Calculated lattice parameter a and formation energy for crystals of space group P3m1 that contain sulfur

The table lists the lattice parameter a and formation energy of 10 crystals of space group P3m1 that contain sulfur, calculated with optB88-vdW in CP2K. Unlike the calculated properties, the mean atomic mass requires nothing beyond the formula.

| crystal | a (Å) | formation energy (eV/atom) | mean atomic mass (u) |
|---|---|---|---|
| Zn3CdSeS3 | 3.9847 | −0.85 | 60.5 |
| MoSeS | 3.3027 | −0.61 | 69.0 |
| Hf2MoSnS8 | 3.5854 | −1.21 | 69.0 |
| NbSn3Se3S5 | 3.6636 | −0.34 | 70.5 |
| Zr2TeSeS2 | 3.7775 | −1.52 | 75.5 |
| Hf2TiSe3S3 | 3.6335 | −1.56 | 82.0 |
| HfSnSe2S2 | 3.7625 | −1.01 | 86.5 |
| TaWSeS3 | 3.2962 | −1.05 | 90.0 |
| Cd6Te3Se2S | 4.5117 | −0.57 | 103.9 |
| Pt3Se5S | 3.7593 | −0.39 | 112.5 |

Cd6Te3Se2S has the largest lattice parameter a in the table (4.5117 Å). The smallest lattice parameter a is found for TaWSeS3 (3.2962 Å). Sorted by lattice parameter a, the crystals show no systematic order in formation energy. With lattice parameters a of 3.7625 Å and 3.7593 Å, HfSnSe2S2 and Pt3Se5S are almost equal in lattice parameter a. Their formation energies, −1.01 eV/atom and −0.39 eV/atom, are not.